The band gap and electron affinity of films that contain nitrogen

The table below lists the band gap and electron affinity of 10 films that contain nitrogen, all calculated with PBE in CP2K. The crystal structures were relaxed beforehand with a different method, LDA.

| crystal | crystal structure | film | band gap (eV) | electron affinity (eV) |
|---|---|---|---|---|
| InN(11-20) | wurtzite | 7.0 Å | 0.55 | 4.7 |
| Si2GeN4(010) | P2_1/m | 5.9 Å | 1.68 | 4.5 |
| AlGaInN3(001) | P2_1 | 14.6 Å | 1.75 | 4.3 |
| GaInAsN(11-20) | P3m1 | 7.1 Å | 0.26 | 4.3 |
| Ga3AlN4(010) | Cm | 4.7 Å | 1.56 | 3.9 |
| Ga5AsP2N2(11-20) | R3m | 3.6 Å | 2.21 | 3.4 |
| AlN(10-10) | wurtzite | 5.4 Å | 2.72 | 3.0 |
| ScGaN2(11-20) | R-3m | 6.2 Å | 1.15 | 2.9 |
| ScInN2(100) | C2/m | 13.6 Å | 1.63 | 2.5 |
| YScAl2N4(110) | – | 8 Å, Y at the surface | 0.30 | 1.5 |

For the crystals listed, the band gap and the electron affinity appear to vary independently of each other. The values of electron affinity span the interval between YScAl2N4(110), at 1.5 eV, and InN(11-20), at 4.7 eV.